This entry records calculated c-axis product of resistivity and mean free path and Poisson's ratio for 9 crystals that contain niobium. All values were obtained with r2SCAN as implemented in the unnamed plane-wave code.

```
crystal   structure  c-axis product of resistivity and mean free path (×10⁻¹⁶ Ω m²)  Poisson's ratio
Nb2CuRu      I4/mmm                                                           8.681           0.3985
TaNbGe         P3m1                                                          17.982           0.3963
NbMoSi         P3m1                                                           9.087           0.3728
Nb2SiC        P-6m2                                                          36.272           0.3433
NbIr         P4/mmm                                                           6.309           0.3228
NbC       NiAs type                                                           5.282           0.3090
Nb2AsP        P-6m2                                                          32.280           0.2408
Hf2NbCN2       P3m1                                                          14.965           0.2272
TiNbC2       P4/mmm                                                           9.625           0.1987
```

The highest Poisson's ratio in the table belongs to Nb2CuRu, at 0.3985. The lowest belongs to TiNbC2, at 0.1987. Within this set, the Poisson's ratio shows no evident dependence on the c-axis product of resistivity and mean free path. The 4 crystals that contain carbon have a mean Poisson's ratio of 0.2696, the remaining ones a mean of 0.3462.